Mean nearest-neighbour distance and formation energy of crystals of three elements

We report mean nearest-neighbour distance and formation energy of 16 crystals of three elements, all computed with MACE-MPA-0+D3(BJ) using MACE 0.3.16.

```json
[
  {"crystal": "Si2GeO6 (C222)", "mean nearest-neighbour distance (Å)": 1.6321, "formation energy (eV/atom)": -2.5714},
  {"crystal": "SnSiO4 (P2)", "mean nearest-neighbour distance (Å)": 1.7253, "formation energy (eV/atom)": -2.2650},
  {"crystal": "Ge2CO2 (I-4m2)", "mean nearest-neighbour distance (Å)": 1.8633, "formation energy (eV/atom)": -0.7805},
  {"crystal": "Si4SnC5 (P3m1)", "mean nearest-neighbour distance (Å)": 1.9047, "formation energy (eV/atom)": -0.0261},
  {"crystal": "AlGa7N8 (Cm)", "mean nearest-neighbour distance (Å)": 1.9295, "formation energy (eV/atom)": -0.7510},
  {"crystal": "SrTiO3 (R3m)", "mean nearest-neighbour distance (Å)": 2.0673, "formation energy (eV/atom)": -3.3903},
  {"crystal": "RbScH4 (I-4m2)", "mean nearest-neighbour distance (Å)": 2.0850, "formation energy (eV/atom)": -0.2607},
  {"crystal": "SrZn2O3 (Immm)", "mean nearest-neighbour distance (Å)": 2.1218, "formation energy (eV/atom)": -2.0379},
  {"crystal": "MgSn7O8 (I4mm)", "mean nearest-neighbour distance (Å)": 2.1893, "formation energy (eV/atom)": -1.6119},
  {"crystal": "CdZnS2 (P6_3mc)", "mean nearest-neighbour distance (Å)": 2.3822, "formation energy (eV/atom)": -0.7455},
  {"crystal": "GaIn5As6 (Pm)", "mean nearest-neighbour distance (Å)": 2.5906, "formation energy (eV/atom)": -0.1925},
  {"crystal": "In4Se3S (Cm)", "mean nearest-neighbour distance (Å)": 2.6131, "formation energy (eV/atom)": -0.5268},
  {"crystal": "GaAlSb2 (Pmn2_1)", "mean nearest-neighbour distance (Å)": 2.6498, "formation energy (eV/atom)": -0.1017},
  {"crystal": "Ca4Bi2O (I4/mmm)", "mean nearest-neighbour distance (Å)": 2.6957, "formation energy (eV/atom)": -1.6305},
  {"crystal": "Mg2SnSe3 (Immm)", "mean nearest-neighbour distance (Å)": 2.7303, "formation energy (eV/atom)": -0.9822},
  {"crystal": "CsSrCl3 (cubic perovskite)", "mean nearest-neighbour distance (Å)": 3.0620, "formation energy (eV/atom)": -2.5328}
]
```

CsSrCl3 has the largest mean nearest-neighbour distance (3.0620 Å), Si2GeO6 the smallest (1.6321 Å). Here the formation energy does not follow the mean nearest-neighbour distance in any evident way. SrTiO3 and RbScH4 match closely in mean nearest-neighbour distance, at 2.0673 Å and 2.0850 Å, yet their formation energies are −3.3903 eV/atom and −0.2607 eV/atom.